Calculated maximum zone-centre phonon frequency without LO shift, minimum direct gap and shear modulus of crystals of two elements

This table contains 7 crystals of two elements together with their maximum zone-centre phonon frequency without LO shift, minimum direct gap and shear modulus. None of the values were taken from elsewhere, since I calculated all of them with PBE+D4 in VASP 6.6.1.

```
crystal    structure  max. phonon at Γ, no LO shift (cm⁻¹)  minimum direct gap (eV)  shear modulus (GPa)
MgCl2      CdI2 type                                 347.5                     5.57                11.80
MgI2       CdI2 type                                 265.3                     3.74                10.50
InP      zinc blende                                 296.1                     0.63                31.27
MgBr2      CdI2 type                                 302.2                     4.38                11.02
AlP      zinc blende                                 441.8                     3.35                47.43
GaAs        wurtzite                                 267.2                     0.48                42.19
CsBr       rock salt                                  70.9                     4.35                 5.31
```

At the top of the range for shear modulus is AlP with 47.43 GPa, and at the bottom is CsBr with 5.31 GPa. In general I found that a higher maximum zone-centre phonon frequency without LO shift goes together with a higher shear modulus, but not in every case. An example that breaks the pattern is MgCl2 compared with GaAs. Its maximum zone-centre phonon frequency without LO shift (347.5 cm⁻¹) is higher than that of GaAs (267.2 cm⁻¹), and still its shear modulus (11.80 GPa) is lower than the 42.19 GPa of GaAs. The 3 crystals that contain magnesium have a mean shear modulus of 11.11 GPa, while the others have a mean of 31.55 GPa. For MgCl2 11.80 GPa, MgBr2 11.02 GPa, MgI2 10.50 GPa, where only one element changes down a group, I found that the shear modulus goes down with each step. The maximum zone-centre phonon frequency without LO shift is almost equal for MgI2 (265.3 cm⁻¹) and GaAs (267.2 cm⁻¹). Their shear modulus, however, differs clearly: 10.50 GPa for MgI2 and 42.19 GPa for GaAs.